The table below lists the lattice parameter a and maximum zone-centre phonon frequency without LO shift of 7 crystals of space group P3m1 that contain sulfur, calculated with PBE in the unnamed code.

```
crystal     a (Å)  max. phonon at Γ, no LO shift (cm⁻¹)
Zn3CdS4      3.92                                325.53
MgZn3Se2S2   3.99                                362.88
Zn3HgSe2S2   4.02                                300.84
MgS          4.03                                408.29
Cd4SeS3      4.24                                277.52
Cd3Sn3Se5S   4.31                                209.14
Cd3TeS2      4.35                                272.56
```

As a general tendency, rather than a rule, the crystals with a larger lattice parameter a are those with a lower maximum zone-centre phonon frequency without LO shift. MgS departs from this tendency: its lattice parameter a is larger than that of Zn3CdS4 (4.03 Å against 3.92 Å), yet its maximum zone-centre phonon frequency without LO shift is higher (408.29 cm⁻¹ against 325.53 cm⁻¹). Although the lattice parameter a of Zn3HgSe2S2 (4.02 Å) is close to that of MgS (4.03 Å), the two differ markedly in maximum zone-centre phonon frequency without LO shift, with 300.84 cm⁻¹ and 408.29 cm⁻¹.